## Calculated formation energy and volume per atom for crystals that contain nickel

This table holds calculated formation energy and volume per atom for 15 crystals that contain nickel. The method was PBEsol, and the program was SIESTA. The mean atomic mass column follows directly from each formula.

<table>
<tr><th>crystal</th><th>structure</th><th>formation energy (eV/atom)</th><th>mean atomic mass (u)</th><th>volume per atom (Å³)</th></tr>
<tr><td>Fe2Ni2N</td><td>Cmmm</td><td>−0.14</td><td>48.6</td><td>10.011</td></tr>
<tr><td>AlCo2Ni</td><td>I4/mmm</td><td>−0.24</td><td>50.9</td><td>11.042</td></tr>
<tr><td>Co2NiPdSi4</td><td>P1</td><td>−0.56</td><td>49.4</td><td>11.549</td></tr>
<tr><td>Al4CoNi2Cu</td><td>Pmmm</td><td>−0.54</td><td>43.5</td><td>11.977</td></tr>
<tr><td>Ni7PtSi8</td><td>Cm</td><td>−0.59</td><td>51.9</td><td>12.275</td></tr>
<tr><td>Ni12Sn3Sb</td><td>Pmm2</td><td>−0.16</td><td>73.9</td><td>12.567</td></tr>
<tr><td>MnFeNiPt</td><td>P4mm</td><td>−0.09</td><td>91.1</td><td>12.587</td></tr>
<tr><td>Ni2AsP</td><td>C2/m</td><td>−0.37</td><td>55.8</td><td>13.156</td></tr>
<tr><td>NiRu2Si6</td><td>Immm</td><td>−0.42</td><td>47.7</td><td>14.036</td></tr>
<tr><td>TiTaAl4Ni2</td><td>Pmm2</td><td>−0.31</td><td>56.8</td><td>14.193</td></tr>
<tr><td>Ni2SeS</td><td>R3m</td><td>−0.37</td><td>57.1</td><td>14.464</td></tr>
<tr><td>Hf2CoNi2Si4</td><td>Imm2</td><td>−0.35</td><td>71.7</td><td>15.014</td></tr>
<tr><td>Ni4Bi3Sb</td><td>P-3m1</td><td>0.04</td><td>122.9</td><td>18.640</td></tr>
<tr><td>NiCuSn8</td><td>C222</td><td>−0.05</td><td>107.2</td><td>23.078</td></tr>
<tr><td>NiAuPb4</td><td>I422</td><td>0.12</td><td>180.7</td><td>23.379</td></tr>
</table>

Mean atomic mass and volume per atom tend to rise together in this table. The tendency fails for Ni7PtSi8 and NiRu2Si6: mean atomic mass 51.9 u against 47.7 u, volume per atom 12.275 Å³ against 14.036 Å³. The crystal with the higher mean atomic mass, Ni7PtSi8, has the smaller volume per atom.